For 11 crystals of space group P2/m that contain nitrogen, the band gaps were calculated with PBEsol in ABINIT and are given below. The mean atomic mass follows directly from the composition and is not a calculated quantity.

| crystal | mean atomic mass (u) | band gap (eV) |
|---|---|---|
| ScGaN2 | 35.7 | 1.22 |
| Sc3GaIn2N6 | 43.2 | 1.32 |
| ScInN2 | 46.9 | 1.55 |
| Y6ScGaN8 | 47.5 | 0.24 |
| ScAlGa2N4 | 33.4 | 1.33 |
| ScAlGaInN4 | 39.1 | 1.83 |
| Sc3Ga2InN6 | 39.4 | 1.18 |
| TiMo3N4 | 49.0 | 0.00 |
| ZrHf5N6 | 89.0 | 0.00 |
| HfNb2MoN4 | 64.5 | 0.00 |
| ScAlIn2N4 | 44.7 | 0.94 |

The mean atomic mass of ScInN2 (46.9 u) is close to that of Y6ScGaN8 (47.5 u). Their band gaps, 1.55 eV and 0.24 eV, are not. A higher mean atomic mass mostly goes with a smaller band gap. The trend does not hold for ScInN2 compared with ScGaN2. With a mean atomic mass of 46.9 u against 35.7 u, ScInN2 still has the larger band gap, 1.55 eV against 1.22 eV. ScAlGaInN4 and ScAlGa2N4 also depart from the trend. The mean atomic mass of ScAlGaInN4 is higher, 39.1 u compared with 33.4 u, but its band gap of 1.83 eV is larger than the 1.33 eV of ScAlGa2N4. The mean band gap is 1.20 eV for the 8 crystals that contain scandium and 0.00 eV for all others. With PBEsol, calculated band gaps usually come out smaller than measured.